# Germanium-doped crystals, calculated maximum gap near the Fermi level, change in volume per atom and distance to the site's neighbours

For 10 germanium-doped crystals, the maximum gap near the Fermi level, change in volume per atom and distance to the site's neighbours were calculated with PBEsol using the unnamed code. The results are given below.

```
crystal    crystal structure                                                             defect  max. gap near the Fermi level (eV)  change in volume (%)  mean distance to neighbours (Å)
AlGaInSb3                 Cm                                         Ge-doped, cell of 36 atoms                               0.264                  −1.2                             2.54
AlSb             zinc blende                                         Ge-doped, cell of 54 atoms                               0.275                   0.3                             2.71
Ga2AsP                    Cm  Ge-doped, +2% biaxial strain in the (010) plane, cell of 32 atoms                               0.470                   0.4                             2.47
AlCuS2                 I-42d                                         Ge-doped, cell of 32 atoms                               0.724                   1.2                             2.41
B                       R-3m                                         Ge-doped, cell of 48 atoms                               0.930                   3.1                             2.01
Ga7InP8                I-4m2                                         Ge-doped, cell of 32 atoms                               1.004                   0.8                             2.43
KInP2S7                   C2                                         Ge-doped, cell of 33 atoms                               1.868                   0.8                             2.23
AlN                 wurtzite                                         Ge-doped, cell of 48 atoms                               2.081                   3.7                             2.28
Sc2AlGaN4                I-4                                         Ge-doped, cell of 32 atoms                               2.722                   0.3                             1.89
Al2O3                   C2/m                                         Ge-doped, cell of 60 atoms                               2.982                   1.1                             1.89
```

Crystals with a larger maximum gap near the Fermi level tend to have a smaller distance to the site's neighbours. The tendency does not hold for Ge-doped AlN and Ge-doped B. Although Ge-doped AlN has the larger maximum gap near the Fermi level, 2.081 eV compared with 0.930 eV, its distance to the site's neighbours of 2.28 Å is larger than the 2.01 Å of Ge-doped B.